Calculated Poisson's ratio and formation energy for crystals that contain aluminium

For this table I ran the unnamed code with r2SCAN+D4 on 7 crystals that contain aluminium and took their Poisson's ratio and formation energy from the output.

```
crystal              Poisson's ratio  formation energy (eV/atom)
GaAlSb2 (Pmn2_1)               0.250                      −0.224
AlGaS3 (R3c)                   0.302                      −1.013
Zn2AlGa2InO8 (C2/m)            0.302                      −2.180
GaAlP2 (Pmn2_1)                0.250                      −0.627
Al2GaInO6 (R3)                 0.289                      −2.627
Al4AsP3 (Amm2)                 0.262                      −0.699
Al2GaInS6 (R3)                 0.301                      −1.020
```

I see a general trend: a higher Poisson's ratio usually comes with a lower formation energy. An exception I noticed is AlGaS3: its Poisson's ratio of 0.302 is above the 0.289 of Al2GaInO6, but its formation energy, −1.013 eV/atom, is higher than the −2.627 eV/atom I get for Al2GaInO6.